# Calculated minimum direct gaps for crystals that contain molybdenum

Here we compare 9 crystals that contain molybdenum. We calculate their minimum direct gaps with GLLB-SC, using GPAW. The structures come from an earlier relaxation with r2SCAN+rVV10. Unlike the other columns, the mean atomic mass is not a calculated result but follows from the formula.

```
crystal	structure	minimum direct gap (eV)	mean atomic mass (u)
WMoTeSe3	Cm	1.5	107.4
MoTe2	P6_3/mmc	1.4	117.0
WMo3Se8	Pmm2	1.6	92.0
MoO3	P2_1/m	4.4	36.0
Mo4TeS7	R3m	1.9	61.3
Hg2MoO4	C2/c	2.8	80.2
MoO3	Pnma	4.3	36.0
W2Mo2Se7S	P3m1	0.9	95.4
Mo2TeSe2S	P3m1	0.9	84.9
```

On average, the minimum direct gap is 3.8 eV for the 3 crystals that contain oxygen and 1.4 eV for the others. On the whole, the crystals with the higher mean atomic mass have the smaller minimum direct gap. The tendency fails for WMoTeSe3 against Mo2TeSe2S: the mean atomic mass of WMoTeSe3 is higher (107.4 u versus 84.9 u), and still its minimum direct gap is larger (1.5 eV versus 0.9 eV).